Listed here are 7 crystals that contain lead together with their density, volume per atom and formation energy, each value having been calculated at the LDA level in VASP 6.6.1.

```json
[
  {"crystal": "GePb2C (P3m1)", "density (g/cm³)": 8.5, "volume per atom (Å³)": 24.37, "formation energy (eV/atom)": 1.09},
  {"crystal": "CoAuPb4 (I422)", "density (g/cm³)": 13.5, "volume per atom (Å³)": 22.24, "formation energy (eV/atom)": 0.13},
  {"crystal": "HgPbS2 (R3m)", "density (g/cm³)": 6.8, "volume per atom (Å³)": 28.82, "formation energy (eV/atom)": -0.26},
  {"crystal": "Pd8Ge4Sn3Pb (Cm)", "density (g/cm³)": 10.3, "volume per atom (Å³)": 17.20, "formation energy (eV/atom)": -0.50},
  {"crystal": "CsPbHBr2 (P4/mmm)", "density (g/cm³)": 5.4, "volume per atom (Å³)": 30.69, "formation energy (eV/atom)": -1.02},
  {"crystal": "PbO2 (rutile)", "density (g/cm³)": 9.6, "volume per atom (Å³)": 13.83, "formation energy (eV/atom)": -1.19},
  {"crystal": "Ba6SnPbO2 (P4/mmm)", "density (g/cm³)": 6.3, "volume per atom (Å³)": 31.12, "formation energy (eV/atom)": -1.57}
]
```

Of all the entries, Ba6SnPbO2 shows the largest volume per atom (31.12 Å³) and PbO2 the smallest (13.83 Å³). As a rule, those crystals whose density is higher have a volume per atom that is smaller. Not every pair follows the trend. CoAuPb4, whose density is higher than that of PbO2 (13.5 g/cm³ versus 9.6 g/cm³), has a volume per atom of 22.24 Å³, which is larger than the 13.83 Å³ found for PbO2. The higher density of CoAuPb4 compared with PbO2, despite its larger volume per atom, follows from the mean atomic mass, which is 181 u for CoAuPb4 and 80 u for PbO2.

Calculations with LDA usually yield slightly smaller volumes than measurement, and correspondingly slightly higher densities.